## Exercise: comparing band gap and electronic permittivity across crystals that contain aluminium

Here we look at 6 crystals that contain aluminium. Their band gap and electronic permittivity were calculated with PBE+D3(BJ), using VASP, and are collected in the table. The crystal structures used here had been relaxed beforehand with PBE. Keep in mind that the mean atomic mass needs no calculation of this kind, since the formula alone fixes it.

```
crystal            mean atomic mass (u)  band gap (eV)  electronic relative permittivity
AlF3 (R-3c)                       20.99          7.525                               1.9
AlF3 (ReO3 type)                  20.99          7.466                               1.9
AlN (wurtzite)                    20.49          4.043                               4.5
AlCl3 (R-3c)                      33.33          3.180                               3.7
AlCl3 (P321)                      33.33          2.507                               3.7
AlCl3 (ReO3 type)                 33.33          0.564                               3.5
```

If we order the crystals by mean atomic mass, the band gap mostly falls along the list. Check AlF3 (R-3c) and AlN for yourself. AlF3 (R-3c) has the higher mean atomic mass (20.99 u, against 20.49 u for AlN), yet its band gap (7.525 eV) is larger than that of AlN (4.043 eV). Of the crystals in the table, AlF3 (R-3c) has the largest band gap, 7.525 eV, and AlCl3 (ReO3 type) the smallest, 0.564 eV. A mean band gap of 2.084 eV is found for the 3 crystals that contain chlorine, and one of 6.345 eV for the rest.